The following 7 crystals of space group P-3m1 are listed with their net spin moments per atom, as calculated in SIESTA 5.4.2 with LDA. The calculations use structures relaxed earlier with PBE. Unlike the other values, the mean atomic mass is not computed. It is derived from the formula.

```
crystal	mean atomic mass (u)	net moment per atom (μB)
Cr2NiO3	35.1	0.000
CrCuS2	44.9	0.746
Fe3Co4Ni2Si3	50.4	1.078
Mn9Ag2IrN3	63.0	1.812
Co5Ru	66.0	1.256
Mn9AgIr2N3	68.6	1.651
MnFeTe2	91.5	1.241
```

In most cases, the higher the mean atomic mass, the larger the net spin moment per atom. Against the tendency: mean atomic mass 91.5 u for MnFeTe2 and 63.0 u for Mn9Ag2IrN3, net spin moment per atom 1.241 μB and 1.812 μB. The net spin moment per atom of MnFeTe2 is thus smaller despite its higher mean atomic mass. Net spin moment per atom ranges from 0.000 μB for Cr2NiO3 to 1.812 μB for Mn9Ag2IrN3. Crystals that contain manganese (3 of them) average 1.568 μB in net spin moment per atom. The remaining crystals average 0.770 μB.